**Table of Fermi velocity and density of states near the Fermi level: crystals of two elements**

PBEsol calculations in Elk gave the Fermi velocity and density of states near the Fermi level listed here for 12 crystals of two elements. The geometries come from an earlier relaxation with PBE. The mean atomic mass follows directly from the formula.

\begin{tabular}{lrrr}
\hline
crystal & mean Fermi velocity (×10⁵ m/s) & DOS within 0.2 eV of the Fermi level (states/eV per atom) & mean atomic mass (u) \\
\hline
Zn2Pt (antifluorite) & 10.329 & 0.3 & 109 \\
AlAg (WC type) & 10.154 & 0.2 & 67 \\
FeSi2 (P4/mmm) & 2.325 & 0.4 & 37 \\
HfP (rock salt) & 8.700 & 0.4 & 105 \\
NbC (rock salt) & 8.019 & 0.4 & 52 \\
ScS (rock salt) & 7.174 & 0.5 & 39 \\
GaAs (rock salt) & 9.420 & 0.6 & 72 \\
ZnAg (CsCl type) & 13.893 & 0.3 & 87 \\
Ni2Si (antifluorite) & 4.319 & 0.7 & 48 \\
TiSi2 (fluorite) & 3.343 & 1.1 & 35 \\
TaCu (R-3m) & 5.281 & 0.8 & 122 \\
PdC (rock salt) & 5.810 & 0.6 & 59 \\
\hline
\end{tabular}

ZnAg has the highest Fermi velocity in the table, 13.893 ×10⁵ m/s, and FeSi2 the lowest, 2.325 ×10⁵ m/s. Broadly, Fermi velocity and density of states near the Fermi level run opposite, so a higher Fermi velocity usually means a lower density of states near the Fermi level.

Compare GaAs and FeSi2: the Fermi velocity is 9.420 ×10⁵ m/s against 2.325 ×10⁵ m/s, so higher for GaAs, but the density of states near the Fermi level of GaAs, 0.6 states/eV per atom, is higher than the 0.4 states/eV per atom of FeSi2. The 3 crystals that contain silicon average 3.329 ×10⁵ m/s in Fermi velocity, the others 8.753 ×10⁵ m/s.